Calculations with GFN1-xTB in tblite gave the change in volume per atom and distance to the site's neighbours of the 12 tantalum-doped crystals that contain sulfur listed here.

\begin{tabular}{lrrrr}
\hline
crystal & crystal structure & defect & change in volume (\%) & mean distance to neighbours (Å) \\
\hline
TiS2 & Fd-3m & Ta-doped, cell of 48 atoms & -2.2 & 2.390 \\
NbMoS4 & P-6m2 & Ta-doped, cell of 24 atoms & 0.4 & 2.430 \\
WMo3S8 & Pmm2 & Ta-doped, cell of 24 atoms & -1.6 & 2.438 \\
WS2 & P6\_3/mmc & Ta-doped, cell of 24 atoms & -1.0 & 2.439 \\
W2MoS6 & Cm & Ta-doped, cell of 36 atoms & -1.0 & 2.441 \\
WMoS4 & R3m & Ta-doped, cell of 24 atoms & -1.5 & 2.441 \\
W4SeS7 & P3m1 & Ta-doped, cell of 48 atoms & -0.5 & 2.442 \\
WSeS & P3m1 & Ta-doped, cell of 36 atoms & -1.1 & 2.443 \\
Mo4Se3S5 & P3m1 & Ta-doped, cell of 36 atoms & -1.5 & 2.450 \\
W3SeS5 & Cm & Ta-doped, cell of 27 atoms & -1.3 & 2.458 \\
WMo3Se2S6 & Cm & Ta-doped, cell of 24 atoms & -1.5 & 2.473 \\
WMoSe2S2 & P3m1 & Ta-doped, cell of 24 atoms & -0.8 & 2.486 \\
\hline
\end{tabular}

No clear relation between change in volume per atom and distance to the site's neighbours was seen in this table. At 0.4 %, Ta-doped NbMoS4 showed the largest change in volume per atom of the table. Ta-doped TiS2 showed the smallest change in volume per atom, at −2.2 %.